Results for films with (001) faces, work function and mean nearest-neighbour distance

The table below lists the work function and mean nearest-neighbour distance of 8 films with (001) faces, all calculated with PBEsol in GPAW.

```
crystal       crystal structure                     film  work function (eV)  mean nearest-neighbour distance (Å)
WC(001)                    Cmcm                    7.4 Å               4.608                                2.041
Fe(001)                     fcc                    6.8 Å               4.917                                2.419
RhGe(001)                 P2_13                    4.8 Å               4.574                                2.466
Al4CuRh(001)                  –  13 Å, Rh at the surface               4.474                                2.549
ZnBi(001)                  Pbca                   12.4 Å               4.144                                2.644
PdPtTe4(001)             P2_1/c                   13.3 Å               4.598                                2.685
YAs(001)                      –   12 Å, Y at the surface               4.050                                2.836
Al2Cd(001)                    –   8 Å, Al at the surface               4.341                                2.972
```

The mean nearest-neighbour distance and the work function broadly run against each other here: where the first is larger, the second is usually smaller. The trend breaks for PdPtTe4(001) relative to Al4CuRh(001), where a larger mean nearest-neighbour distance (2.685 Å rather than 2.549 Å) comes with a work function that is larger, namely 4.598 eV rather than 4.474 eV. The mean nearest-neighbour distance is largest for Al2Cd(001), at 2.972 Å, and smallest for WC(001), at 2.041 Å.